## Table of work function and density of states near the Fermi level for sheets that contain tellurium

Below are the work function and density of states near the Fermi level of 10 sheets that contain tellurium. These were computed, not measured. We used rev-vdW-DF2 as run in Quantum ESPRESSO.

| crystal | form | work function (eV) | DOS within 0.2 eV of the Fermi level (states/eV per atom) |
|---|---|---|---|
| In2GeTe4 | 2 layers | 5.3 | 0.28 |
| VMoTe4 | single layer | 5.1 | 0.67 |
| HfTaTe4 | 2 layers | 4.7 | 0.53 |
| HfTe2 | 2 layers | 4.9 | 0.27 |
| Ni2SbTe2 | single layer | 4.9 | 0.49 |
| PtTe | 4 layers | 4.8 | 0.49 |
| Ti2PTe2 | 2 layers | 5.1 | 0.47 |
| NbWTe4 | 2 layers | 5.2 | 0.59 |
| CoTe2 | parallel, Te over Te | 5.1 | 0.66 |
| CuTe | 2 layers | 4.7 | 0.37 |

No clear pattern connected work function with density of states near the Fermi level among these crystals.